For 9 crystals that contain oxygen, the band gaps were calculated with PBE+D4 using the unnamed code, and the results are collected in the table below. Unlike the other columns, the mean atomic mass was not calculated. It is fixed by the formula of each crystal.

\begin{tabular}{lrr}
\hline
crystal & mean atomic mass (u) & band gap (eV) \\
\hline
AgO (CsCl type) & 62 & 0.00 \\
CdO (rock salt) & 64 & 0.00 \\
BaSnO3 (cubic perovskite) & 61 & 0.70 \\
ZnSnO3 (R3c) & 46 & 1.24 \\
SrO2 (I4/mmm) & 40 & 3.03 \\
MgO2H2 (P-3m1) & 12 & 4.40 \\
Al2O3 (C2/m) & 20 & 4.64 \\
ZrSiO4 (I4\_1/amd) & 31 & 4.69 \\
HfSiO4 (I4\_1/amd) & 45 & 5.39 \\
\hline
\end{tabular}

On the whole, the mean atomic mass is lower where the band gap is larger. Compare HfSiO4 with MgO2H2: HfSiO4 has the larger band gap (5.39 eV against 4.40 eV) but the higher mean atomic mass (45 u against 12 u).